For 11 crystals with the half-Heusler structure, we calculated maximum zone-centre phonon frequency without LO shift and volume per atom with r2SCAN in VASP 6.6.1. The results are in the table.

| crystal | max. phonon at Γ, no LO shift (cm⁻¹) | volume per atom (Å³) |
|---|---|---|
| YInPd | 154.4 | 24.5 |
| MnPtSb | 183.3 | 20.0 |
| MnPdSb | 187.9 | 19.9 |
| ZrCoBi | 217.9 | 19.7 |
| HfCoBi | 219.4 | 19.3 |
| TiCoBi | 239.1 | 17.9 |
| PtMoSi | 252.6 | 17.1 |
| NbRhSi | 290.9 | 16.9 |
| CoWSi | 333.7 | 14.0 |
| CoPtSi | 388.4 | 13.6 |
| VFeP | 372.8 | 12.4 |

The maximum zone-centre phonon frequency without LO shift and the volume per atom mostly run against each other: a higher maximum zone-centre phonon frequency without LO shift usually means a smaller volume per atom. CoPtSi and VFeP break the trend. With 388.4 cm⁻¹, the maximum zone-centre phonon frequency without LO shift of CoPtSi is higher than the 372.8 cm⁻¹ of VFeP. The volume per atom of CoPtSi is larger, though: 13.6 Å³ against 12.4 Å³. Going down the group, the volume per atom goes up and down: TiCoBi 17.9 Å³, ZrCoBi 19.7 Å³, HfCoBi 19.3 Å³.